### Calculated mean nearest-neighbour distance, density, lattice parameter c and band gap for crystals of space group Pm that contain phosphorus

These 10 crystals of space group Pm that contain phosphorus are listed with their mean nearest-neighbour distance, density, lattice parameter c and band gap, which we calculated with LAK in VASP.

```
crystal       mean nearest-neighbour distance (Å)  density (g/cm³)   c (Å)  band gap (eV)
Al3GaAs2P2                                  2.404            3.392  7.9549          2.186
Al3InAs2P2                                  2.426            3.599  8.0935          2.227
Al2GaInP4                                   2.398            3.387  6.8771          1.976
Al3BAs2P2                                   2.240            3.213  7.6570          1.354
Na2AsPH8O10                                 1.272            2.482  5.7362          4.942
Ga2In2SbAs2P                                2.557            5.019  7.4532          0.000
GaIn2BP4                                    2.247            4.272  6.8792          0.829
Ga4SbAs2P                                   2.478            4.872  7.1487          0.335
Y3Sc3FeSbP                                  2.839            4.790  7.7799          0.000
AlIn3P4                                     2.482            4.096  7.1578          1.918
```

A larger band gap usually comes with a lower density here, with some exceptions. Compare Al3InAs2P2 and Al3BAs2P2. The band gap of Al3InAs2P2 is larger (2.227 eV against 1.354 eV), but its density is higher (3.599 g/cm³ against 3.213 g/cm³). The 3 crystals that contain antimony have a mean band gap of 0.112 eV. For the others it is 2.205 eV.